Computed mean nearest-neighbour distance and surface energy: films that contain nickel

The mean nearest-neighbour distance and surface energy shown here for 7 films that contain nickel are calculated values. UPET 0.3.1 was used, with PET-OMat-S as the method.

```json
[
  {"crystal": "NiPt(110)", "crystal structure": "P4/mmm", "film": "17.1 Å", "mean nearest-neighbour distance (Å)": 2.619, "surface energy (J/m²)": 2.13},
  {"crystal": "NiCu(001)", "crystal structure": "P4/nmm", "film": "14.1 Å", "mean nearest-neighbour distance (Å)": 2.482, "surface energy (J/m²)": 1.67},
  {"crystal": "Fe5Ni2(100)", "crystal structure": "C2/m", "film": "12.2 Å", "mean nearest-neighbour distance (Å)": 2.456, "surface energy (J/m²)": 2.32},
  {"crystal": "NiCu2(100)", "crystal structure": "Immm", "film": "3.7 Å", "mean nearest-neighbour distance (Å)": 2.426, "surface energy (J/m²)": 1.98},
  {"crystal": "LaNi2As2(101)", "crystal structure": "I4/mmm", "film": "3.8 Å", "mean nearest-neighbour distance (Å)": 2.420, "surface energy (J/m²)": 0.81},
  {"crystal": "NiPtGe2(100)", "crystal structure": "Pmn2_1", "film": "7.3 Å", "mean nearest-neighbour distance (Å)": 2.411, "surface energy (J/m²)": 1.12},
  {"crystal": "NiS2(001)", "crystal structure": "Pnma", "film": "8.3 Å", "mean nearest-neighbour distance (Å)": 2.192, "surface energy (J/m²)": 0.34}
]
```

The surface energy of Fe5Ni2(100), 2.32 J/m², is the highest value in the table. At the other end, 0.34 J/m² is obtained for NiS2(001). In general, the surface energy is higher where the mean nearest-neighbour distance is larger. An exception is found for NiPt(110) and Fe5Ni2(100): the mean nearest-neighbour distance of NiPt(110) is larger (2.619 Å against 2.456 Å), yet its surface energy is lower (2.13 J/m² against 2.32 J/m²). Although the mean nearest-neighbour distance is nearly the same for NiCu2(100) (2.426 Å) and NiPtGe2(100) (2.411 Å), their surface energy is not: 1.98 J/m² for NiCu2(100), 1.12 J/m² for NiPtGe2(100).